## Electron affinity and minimum direct gap of films that contain germanium

GPAW 26.7.0 was used with r2SCAN for all entries. The table holds electron affinity and minimum direct gap. It covers 15 films that contain germanium. The crystal structures were relaxed beforehand with PBEsol.

| crystal | crystal structure | film | electron affinity (eV) | minimum direct gap (eV) |
|---|---|---|---|---|
| SiGe2C(11-20) | P3m1 | 7.1 Å | 4.3 | 0.31 |
| Cu2GeS3(010) | Cc | 16.7 Å | 4.6 | 0.61 |
| GeTe(11-20) | – | 10 Å, Ge at the surface | 4.2 | 0.72 |
| Si3GeBr(010) | – | 13 Å, H-capped, Br at the surface | 4.8 | 0.75 |
| Si2Ge5C(11-20) | P3m1 | 7.5 Å | 4.5 | 0.76 |
| SiGe3Sn2(100) | Imm2 | 6.3 Å, H-capped | 3.7 | 0.97 |
| Si3Ge(010) | Pmn2_1 | 7.8 Å, H-capped | 3.5 | 1.41 |
| TiGeO4(100) | Cmmm | 9.6 Å | 6.3 | 1.53 |
| GeSe2(110) | I-42d | 14.3 Å | 4.7 | 1.66 |
| GeSnO4(010) | Cmmm | 6.6 Å | 6.2 | 1.87 |
| Si5Ge(100) | I-4m2 | 3.9 Å, H-capped | 2.9 | 2.36 |
| Mg3Ge2O5(001) | – | 10 Å, Ge at the surface | 3.1 | 2.95 |
| SiGe2Sn(11-20) | P3m1 | 4.1 Å, H-capped | 2.7 | 3.13 |
| TiGe2O6(001) | C2/c | 5.2 Å | 4.6 | 3.37 |
| GeO2(0001) | P3_221 | 11.4 Å | 4.7 | 4.25 |

Among these crystals, GeO2(0001) has the largest minimum direct gap. SiGe2C(11-20) has the smallest one. Sort the crystals by minimum direct gap. The electron affinity then shows no clear order.